### Calculated mean nearest-neighbour distance and surface energy for films that contain arsenic

Here are 14 films that contain arsenic with their mean nearest-neighbour distance and surface energy. These values come from PET-OMat-S calculations run in UPET 0.3.1.

```
crystal	crystal structure	film	mean nearest-neighbour distance (Å)	surface energy (J/m²)
HfNi4As2(001)	P4_2/mnm	3.8 Å	2.43	1.329
NbAs2(110)	I4/mmm	9.6 Å	2.66	0.716
Al5As3P2(100)	I-4m2	4.0 Å	2.36	0.616
BeGeAs2(11-20)	R3m	3.9 Å	2.27	0.575
BaPtAs(001)	P2_13	13.6 Å	2.73	0.570
FeAs4(001)	C2/c	8.9 Å	2.33	0.558
GaAs(11-20)	wurtzite	6.0 Å	2.47	0.516
AlIn2SbAs2(010)	Imm2	6.4 Å	2.64	0.502
Mg2As2O7(110)	C2/m	10.2 Å	1.77	0.457
AlIn2Sb2As(100)	Imm2	6.6 Å	2.63	0.425
GaIn2As2P(11-20)	P3m1	8.4 Å	2.52	0.414
LaAsO3(001)	P2_1/m	6.1 Å	1.93	0.372
In3Sb2As(100)	I-4m2	9.0 Å	2.77	0.365
Ag3AsS4(100)	Pmn2_1	7.7 Å	2.31	0.197
```

- Of all the entries, Ag3AsS4(100) has the lowest surface energy (0.197 J/m²), while HfNi4As2(001) has the highest (1.329 J/m²).
- There is no clear trend linking surface energy and mean nearest-neighbour distance among the entries here.
- BeGeAs2(11-20) and BaPtAs(001) have nearly the same surface energy (0.575 J/m² and 0.570 J/m²), but their mean nearest-neighbour distance differs clearly: 2.27 Å against 2.73 Å.